### Calculated maximum atomic spin moment and maximum gap near the Fermi level for point defects in crystals that contain nitrogen

Collected here are 10 point defects in crystals that contain nitrogen together with their maximum atomic spin moment and maximum gap near the Fermi level, as calculated in GPAW with PBE+D3(BJ). The geometries were taken from an earlier relaxation with PBE, a method different from the one used here.

| crystal | crystal structure | defect | max. spin moment of an atom (μB) | max. gap near the Fermi level (eV) |
|---|---|---|---|---|
| AlGa5N6 | P31m | Al interstitial, cell of 37 atoms | 0.136 | 1.062 |
| Si3Ge3N8 | C2 | N vacancy (site 4 of 4), cell of 27 atoms | 0.142 | 0.833 |
| MgSiN2 | Pna2_1 | Mg vacancy, cell of 31 atoms | 0.153 | 3.463 |
| Al5GaN6 | Cm | 8.33% C | 0.172 | 2.876 |
| NaAgN2O4 | Cm | 25% C | 0.174 | 0.839 |
| GaN | zinc blende | N interstitial, cell of 33 atoms | 0.181 | 1.045 |
| Si3N4 | P31c | N vacancy (site 1 of 4), cell of 27 atoms | 0.206 | 1.493 |
| Al2Ga3InN6 | P3m1 | N interstitial, cell of 37 atoms | 0.223 | 0.436 |
| Si2GeN4 | Pm | C-doped, cell of 28 atoms | 0.225 | 2.320 |
| GaAlN2 | P3m1 | Ga vacancy, cell of 35 atoms | 0.228 | 1.987 |

Of the crystals in the table, the Mg vacancy in MgSiN2 has the largest maximum gap near the Fermi level, at 3.463 eV, while the N interstitial in Al2Ga3InN6 has the smallest, at 0.436 eV. The maximum gap near the Fermi level does not follow the maximum atomic spin moment in any clear way here.